Calculated Debye temperature, minimum optical phonon frequency, lattice parameter c and minimum direct gap of crystals of space group I-42d

This table contains the Debye temperature, minimum optical phonon frequency, lattice parameter c and minimum direct gap of 6 crystals of space group I-42d. All values were obtained from calculations with PBE in GPAW 26.7.0.

| crystal | elastic Debye temperature (K) | min. optical phonon at Γ (cm⁻¹) | c (Å) | minimum direct gap (eV) |
|---|---|---|---|---|
| SiS2 | 336 | 109.31 | 8.7268 | 3.27 |
| SiSe2 | 213 | 62.11 | 9.2156 | 2.49 |
| LiGaS2 | 336 | 115.10 | 10.4532 | 2.84 |
| LiInS2 | 262 | 85.78 | 11.3021 | 2.16 |
| YCuS2 | 177 | 50.01 | 12.1370 | 1.61 |
| LiInTe2 | 157 | 43.48 | 12.7690 | 1.41 |

In most cases, a higher minimum optical phonon frequency is accompanied by a higher Debye temperature.